# Point defects in crystals that contain rubidium: defect formation energy, maximum gap near the Fermi level, maximum shift of a host atom and outward shift of the neighbours

For 8 point defects in crystals that contain rubidium, the table gives the defect formation energy, maximum gap near the Fermi level, maximum shift of a host atom and outward shift of the neighbours that PBEsol calculations in VASP yield.

```
crystal,crystal structure,defect,defect formation energy (eV),max. gap near the Fermi level (eV),max. shift of a host atom (Å),mean outward shift of neighbours (Å)
RbKSn2O3,R-3m,"O vacancy, +1% biaxial strain in the (0001) plane, cell of 27 atoms",4.08,0.34,0.2,-0.212
RbMnSb,P4/nmm,"Rb vacancy, −1.5% biaxial strain in the (001) plane, cell of 23 atoms",1.19,0.50,0.1,-0.034
Rb2PtCl6,Fm-3m,"Pt vacancy, cell of 35 atoms",5.46,0.69,0.8,-0.077
CsRbSnCl6,F-43m,"Sn vacancy, cell of 35 atoms",7.64,0.94,0.8,-0.168
RbH,rock salt,"H vacancy, cell of 31 atoms",0.91,2.01,0.1,0.107
CsRbH2,P4/mmm,"Rb-on-Cs antisite, cell of 32 atoms",0.09,2.17,0.1,-0.050
RbHf2GaO6,P4/mmm,"O vacancy (4-fold site), cell of 29 atoms",1.94,2.68,0.9,0.196
Cs2RbI3,I4/mmm,"Cs vacancy, cell of 29 atoms",4.44,3.89,0.2,0.181
```

Of all entries, the Cs vacancy in Cs2RbI3 has the largest maximum gap near the Fermi level, at 3.89 eV, and the O vacancy in RbKSn2O3 the smallest maximum gap near the Fermi level, at 0.34 eV. In most cases, a crystal with a larger outward shift of the neighbours also shows a larger maximum gap near the Fermi level. The tendency does not hold for the Rb vacancy in RbMnSb and the Sn vacancy in CsRbSnCl6. Although the Rb vacancy in RbMnSb has a larger outward shift of the neighbours (-0.034 Å against -0.168 Å), its maximum gap near the Fermi level is smaller than that of the Sn vacancy in CsRbSnCl6 (0.50 eV against 0.94 eV). Splitting the table, we find a mean maximum gap near the Fermi level of 2.33 eV for the 3 crystals that contain caesium and of 1.24 eV for all others.